For 17 vanadium-doped crystals, the change in volume per atom, maximum atomic spin moment and gap between filled and empty levels were calculated with HSE06 in the unnamed plane-wave code. The values are given below.

| crystal | crystal structure | defect | change in volume (%) | max. spin moment of an atom (μB) | gap between filled and empty levels (eV) |
|---|---|---|---|---|---|
| GaCuSe2 | I-42d | V-doped, cell of 40 atoms | 0.93 | 2.958 | 0.2 |
| PbSe | rock salt | V-doped, cell of 32 atoms | -1.70 | 2.767 | 0.6 |
| NiO | R-3m | V-doped, cell of 52 atoms | 0.48 | 2.391 | 2.1 |
| MgO | rock salt | V-doped, cell of 54 atoms | 0.35 | 2.383 | 3.3 |
| GaN | wurtzite | V-doped, cell of 48 atoms | 0.34 | 1.614 | 2.3 |
| CdGeP2 | I-42d | V-doped, cell of 32 atoms | -0.07 | 1.149 | 1.0 |
| ZnAg2SnS4 | I-42m | V-doped, cell of 32 atoms | -1.88 | 1.079 | 1.4 |
| BaAu2SnS4 | C222_1 | V-doped, cell of 32 atoms | -0.75 | 1.047 | 1.5 |
| SrSnO3 | Imma | V-doped, cell of 30 atoms | -2.22 | 0.855 | 3.0 |
| Ba2SnO4 | I4/mmm | V-doped, cell of 35 atoms | -1.63 | 0.852 | 3.3 |
| BaZrO3 | I4/mcm | V-doped, cell of 40 atoms | -1.95 | 0.850 | 3.1 |
| Sr2SnO4 | Cmce | V-doped, cell of 28 atoms | -2.55 | 0.849 | 3.2 |
| ZrO2 | Pca2_1 | V-doped, cell of 48 atoms | -0.29 | 0.822 | 3.4 |
| HfO2 | P4_2/nmc | V-doped, cell of 48 atoms | 0.54 | 0.818 | 3.0 |
| MgTi2O5 | Cmcm | V-doped, cell of 48 atoms | -0.24 | 0.793 | 3.4 |
| Y2Si2O7 | C2/m | V-doped, cell of 33 atoms | 1.76 | 0.780 | 3.0 |
| PbTiO3 | P4mm | V-doped, cell of 40 atoms | 0.52 | 0.773 | 3.2 |

The gap between filled and empty levels is of no clear help in judging the change in volume per atom for these crystals. Change in volume per atom: maximum for V-doped Y2Si2O7 (1.76 %), minimum for V-doped Sr2SnO4 (-2.55 %). A mean change in volume per atom of -1.81 % is found for the 5 crystals that contain tin, against 0.06 % for the rest.